### Point defects in crystals that contain iridium: defect formation energy, maximum shift of a host atom and density of states near the Fermi level

Listed: defect formation energy, maximum shift of a host atom and density of states near the Fermi level of 15 point defects in crystals that contain iridium. All values were calculated with r2SCAN in VASP 6.6.1.

```
crystal,crystal structure,defect,defect formation energy (eV),max. shift of a host atom (Å),DOS within 0.4 eV of the Fermi level (states/eV per atom)
CuIr,P4/mmm,"Ir vacancy, cell of 31 atoms",0.944,0.07,1.262
VIr3,I4/mmm,"Ir vacancy (site 1 of 2), cell of 31 atoms",3.035,0.06,0.807
TiIrSi2,P2_1/m,"Ti vacancy, cell of 31 atoms",1.220,0.48,0.468
Ba2IrO4,I4/mmm,"Ir vacancy, cell of 34 atoms",1.371,0.36,0.571
AlIr3,Cu3Au type,"Al vacancy, cell of 31 atoms",2.227,0.03,0.889
IrSi2,fluorite,"N interstitial, cell of 49 atoms",0.946,0.59,0.318
IrWO5,Amm2,"Li interstitial, cell of 29 atoms",-2.414,1.10,0.264
Ir,hcp,"Ir interstitial, cell of 37 atoms",9.667,1.11,1.096
LaIrSi3,I4mm,"La vacancy, cell of 24 atoms",4.786,0.14,0.315
MgIr2Si,Heusler,"Mg-on-Si antisite, cell of 32 atoms",-0.927,0.08,0.127
Ir2P,antifluorite,"O interstitial, cell of 25 atoms",2.006,0.05,0.352
Be2AlGaIr4,R-3m,"Ir vacancy (next to 1 Al, 4 Be and 3 Ga), cell of 31 atoms",2.067,0.14,0.309
Al2RhIr,P4/mmm,"Al-on-Rh antisite, cell of 32 atoms",2.801,0.06,0.298
Ir5Ru3,Amm2,"Ru vacancy (site 1 of 3), cell of 31 atoms",1.421,0.03,0.957
Sc4Ir7Si6,Im-3m,"Sc-on-Si antisite, cell of 34 atoms",1.242,0.38,0.406
```

In this set, the defect formation energy and the maximum shift of a host atom appear unrelated. Only neutral defects were considered, and atoms were taken as exchanged with the pure elements.